## Table: distance to the site's neighbours and maximum gap near the Fermi level of point defects in crystals that contain oxygen

For 10 point defects in crystals that contain oxygen, the distance to the site's neighbours and maximum gap near the Fermi level were calculated with PBE using VASP 6.6.1, and the results are collected in the table below.

| crystal | crystal structure | defect | mean distance to neighbours (Å) | max. gap near the Fermi level (eV) |
|---|---|---|---|---|
| HgSb2O6 | P-31m | P-doped, cell of 27 atoms | 1.751 | 0.585 |
| La3Si2N3O4 | Immm | 25% F | 2.700 | 0.733 |
| Na6PbO5 | I4mm | 16.7% Cd | 2.232 | 0.873 |
| In2O3 | R-3c | 12.5% Ga | 2.077 | 1.010 |
| BaSrTi2O6 | I4mm | Nb-doped, cell of 30 atoms | 2.004 | 1.702 |
| ZrHf3O8 | Pmm2 | V-doped, cell of 24 atoms | 1.852 | 2.042 |
| LaTaO4 | Cmc2_1 | 12.5% N | 2.037 | 2.179 |
| HfZn2O4 | spinel | Sc-doped, cell of 28 atoms | 2.011 | 2.658 |
| ZrHfO4 | Pc | 6.25% F | 2.214 | 3.767 |
| HfO2 | Pca2_1 | 12.5% Zr | 2.174 | 4.181 |

The largest maximum gap near the Fermi level here is that of HfO2 with 12.5% Zr, 4.181 eV, and the smallest is found for P-doped HgSb2O6, 0.585 eV. For this set of crystals, the distance to the site's neighbours neither rises nor falls consistently with the maximum gap near the Fermi level. Of the crystals in the table, 4 contain hafnium. Their mean maximum gap near the Fermi level is 3.162 eV, whereas that of the rest is 1.180 eV.